## Table of Poisson's ratio and elastic constant C33: crystals of space group R-3m that contain cobalt

For this sheet I ran MACE-MPA-0 calculations in MACE 0.3.16 on 7 crystals of space group R-3m that contain cobalt. The table gives the resulting Poisson's ratio and elastic constant C33.

\begin{tabular}{lrr}
\hline
crystal & Poisson's ratio & C33 (GPa) \\
\hline
Al2FeCo4W & 0.3795 & 423.37 \\
Ti2Co3Ag & 0.3490 & 180.33 \\
MnCoS2 & 0.3151 & 122.73 \\
InFe2Co4Si & 0.3159 & 281.07 \\
In2Fe4Co & 0.3303 & 229.86 \\
Co3AgW2 & 0.3228 & 334.82 \\
Co2PtRh & 0.2884 & 380.72 \\
\hline
\end{tabular}

The Poisson's ratio is highest for Al2FeCo4W, with 0.3795, and lowest for Co2PtRh, with 0.2884. I looked for a connection between the Poisson's ratio and the elastic constant C33 but see none that is clear.